**Calculated values: effective electron mass and band gap of crystals that contain oxygen**

All values below are calculated results, not measurements: effective electron mass and band gap of 11 crystals that contain oxygen, obtained with PBEsol+U using VASP 6.6.1.

| crystal | electron mass (mₑ) | band gap (eV) |
|---|---|---|
| Ba3CdP2O (P4/mmm) | 0.423 | 0.396 |
| MgZnIr4O8 (F-43m) | 0.481 | 0.777 |
| MgZnRh4O8 (F-43m) | 0.561 | 0.896 |
| Mg2ZnCdO4 (P3m1) | 0.247 | 0.952 |
| MgZnCdO3 (Cm) | 0.210 | 1.116 |
| AlGaCu2O4 (C2/m) | 0.461 | 1.927 |
| TiSnPb2O6 (Pm) | 0.435 | 2.169 |
| ZnAlGa3CdO8 (R3m) | 0.246 | 2.323 |
| TiSnPb2O6 (I4mm) | 0.318 | 2.438 |
| Hf3GeO8 (P2/m) | 0.523 | 2.477 |
| ZnCdW2O8 (P2) | 1.883 | 2.955 |

Knowing the effective electron mass of a crystal here tells you little about its band gap. 4 of the crystals contain magnesium. Their mean band gap is 0.935 eV, compared with 2.098 eV for the rest. The band gap of ZnCdW2O8 is the largest in the set (2.955 eV), and that of Ba3CdP2O is the smallest (0.396 eV). Mg2ZnCdO4 and ZnAlGa3CdO8 have nearly the same effective electron mass (0.247 mₑ and 0.246 mₑ) but clearly different band gap (0.952 eV and 2.323 eV).